# Refractive index and band gap of crystals that contain hydrogen

The refractive index and band gap given here for 6 crystals that contain hydrogen are results of PBE+D3(BJ) calculations run in VASP. The crystal structures had been relaxed beforehand with a different method, PBEsol. The mean atomic mass follows from the chemical formula alone.

```
crystal   structure  long-wavelength refractive index  band gap (eV)  mean atomic mass (u)
KB3H3         Fm-3m                             1.704            5.0                    11
CsKB6H6       F-43m                             1.688            4.6                    17
CsB3H3        Fm-3m                             1.683            4.2                    24
LiH2N          Fddd                             1.656            3.4                     6
NaLiH4N2       Fdd2                             1.651            2.3                     8
NaH2N          Fddd                             1.601            2.0                    10
```

KB3H3 has the largest band gap in the set, 5.0 eV, while NaH2N has the smallest band gap, 2.0 eV. The order by refractive index and the order by band gap are identical for all crystals. The mean band gap is 4.6 eV for the 3 crystals that contain boron and 2.6 eV for the others.